We calculated the density of states near the Fermi level and work function of 8 films that contain gallium using PBEsol as implemented in VASP, and the results are collected in the following table.

```
crystal        crystal structure                    film  DOS within 0.2 eV of the Fermi level (states/eV per atom)  work function (eV)
CaGa(100)                   Cmcm                   7.9 Å                                                       0.58                 3.0
Hf2GaCd(110)                   –  9 Å, Ga at the surface                                                       0.88                 3.9
Ga4Ru3(001)                 C2/m                   4.8 Å                                                       1.21                 4.3
TiGa3(100)                I4/mmm                   7.5 Å                                                       0.73                 4.4
AlGa(100)                   Cmmm                   6.1 Å                                                       0.47                 4.5
Al2GaAs3(001)               Immm                   5.6 Å                                                       0.64                 4.7
Nb9Ga2Sn(111)                  –  7 Å, Ga at the surface                                                       1.31                 4.8
GaAlP2(001)                 Pmmn                  21.6 Å                                                       0.39                 5.0
```

The work function is largest for GaAlP2(001) (5.0 eV) and smallest for CaGa(100) (3.0 eV). Within this table, the work function and the density of states near the Fermi level show no clear relation to each other. Averaged over the 3 crystals that contain aluminium, the work function is 4.7 eV, compared with 4.1 eV for the others.